Crystals of three elements: calculated band gaps

We report the band gaps of 10 crystals of three elements, calculated at the PBEsol0 level with the unnamed plane-wave code. The crystal structures were relaxed beforehand with PBEsol. Unlike the other columns, the mean atomic mass follows from the composition.

<table>
<tr><th>crystal</th><th>mean atomic mass (u)</th><th>band gap (eV)</th></tr>
<tr><td>Mg2SeS (P3m1)</td><td>40</td><td>4.421</td></tr>
<tr><td>Ga5InN6 (R3)</td><td>46</td><td>3.235</td></tr>
<tr><td>Cs4PdPt (R-3m)</td><td>139</td><td>1.631</td></tr>
<tr><td>BaTiO3 (P4mm)</td><td>47</td><td>4.003</td></tr>
<tr><td>ScAlO3 (R-3c)</td><td>24</td><td>6.529</td></tr>
<tr><td>Ga4InN5 (R-3m)</td><td>46</td><td>2.385</td></tr>
<tr><td>AlInO3 (P6_3/mmc)</td><td>38</td><td>4.638</td></tr>
<tr><td>Mg3CdTe4 (P-4m2)</td><td>87</td><td>3.368</td></tr>
<tr><td>NbInO4 (I-4m2)</td><td>45</td><td>4.056</td></tr>
<tr><td>GaInN2 (P3m1)</td><td>53</td><td>2.039</td></tr>
</table>

At the two ends of the band gap range sit ScAlO3, with 6.529 eV, and Cs4PdPt, with 1.631 eV. As a general tendency, the band gap is smaller in crystals whose mean atomic mass is higher. An exception appears for Mg3CdTe4 and Ga4InN5, where Mg3CdTe4 has the higher mean atomic mass (87 u against 46 u) but a larger band gap (3.368 eV against 2.385 eV).